### Calculated values: mean nearest-neighbour distance and band gap of crystals that contain magnesium

The table lists the mean nearest-neighbour distance and band gap of 14 crystals that contain magnesium, calculated with PBEsol in the unnamed plane-wave code. The mean atomic mass is not a calculated result but follows directly from the chemical formula.

```
crystal           structure  mean atomic mass (u)  mean nearest-neighbour distance (Å)  band gap (eV)
MgCo6Si5Ge            P-6m2                 45.46                                 2.34           0.00
NaMgSb               P6_3mc                 56.35                                 2.90           0.72
Li4MgZnSiGeO8            Pm                 21.63                                 1.80           3.77
MgPd4O8                R-3m                 44.46                                 2.03           0.00
MgPb2H6              I4/mmm                 49.42                                 2.09           0.00
MgH2                   Imma                  8.77                                 1.85           2.95
Mg2Sn          antifluorite                 55.77                                 2.92           0.00
Mg6GaSb                Pmm2                 42.16                                 3.02           0.00
CaMg2Te3              P-3m1                 78.58                                 2.99           1.07
SrMgInAg             I4/mmm                 83.65                                 3.03           0.00
MgZr2In2CdNi4          Amm2                 78.36                                 2.58           0.00
MgZn7O8                Amm2                 38.12                                 1.97           0.86
MgZnTeSe                 Cc                 74.06                                 2.53           1.71
MgTi6AlC2            P4/mmm                 36.25                                 2.25           0.00
```

Among the crystals listed, SrMgInAg has the largest mean nearest-neighbour distance, at 3.03 Å, and Li4MgZnSiGeO8 the smallest mean nearest-neighbour distance, at 1.80 Å. Where the mean nearest-neighbour distance is larger, the mean atomic mass is usually higher too. Take Mg6GaSb and MgZnTeSe. The mean nearest-neighbour distance of Mg6GaSb is larger, 3.02 Å against 2.53 Å, but its mean atomic mass, 42.16 u, is lower than that of MgZnTeSe, 74.06 u. A close match in mean nearest-neighbour distance between Mg6GaSb (3.02 Å) and CaMg2Te3 (2.99 Å) does not extend to the mean atomic mass, which is 42.16 u and 78.58 u respectively.